Computed density of states near the Fermi level and work function of selected films that contain gold

The following table gives calculated density of states near the Fermi level and work function for 6 films that contain gold. The calculations used AM05 and were carried out with SIESTA. Prior to these calculations, all structures had been relaxed using PBEsol.

\begin{tabular}{lrrrr}
\hline
crystal & crystal structure & film & DOS within 0.2 eV of the Fermi level (states/eV per atom) & work function (eV) \\
\hline
InAu3BiSb(010) & P2\_1/m & 8.2 Å & 0.34 & 3.9 \\
In4Au(100) & C2/m & 9.1 Å & 0.31 & 3.9 \\
Li2GaAu(110) & F-43m & 4.4 Å & 0.27 & 2.9 \\
CoAu(111) & – & 8 Å, Au at the surface & 0.42 & 5.3 \\
TiAu2(001) & I4/mmm & 12.7 Å & 1.09 & 5.0 \\
AgAuPdSn(100) & Pmn2\_1 & 4.7 Å & 0.46 & 4.4 \\
\hline
\end{tabular}

As a tendency, the density of states near the Fermi level is higher for crystals whose work function is larger. The tendency does not hold for CoAu(111) and TiAu2(001). Although the work function of CoAu(111) is larger (5.3 eV compared with 5.0 eV), its density of states near the Fermi level, 0.42 states/eV per atom, is lower than that of TiAu2(001), 1.09 states/eV per atom. TiAu2(001) shows the highest density of states near the Fermi level in the set, 1.09 states/eV per atom, while Li2GaAu(110) shows the lowest, 0.27 states/eV per atom.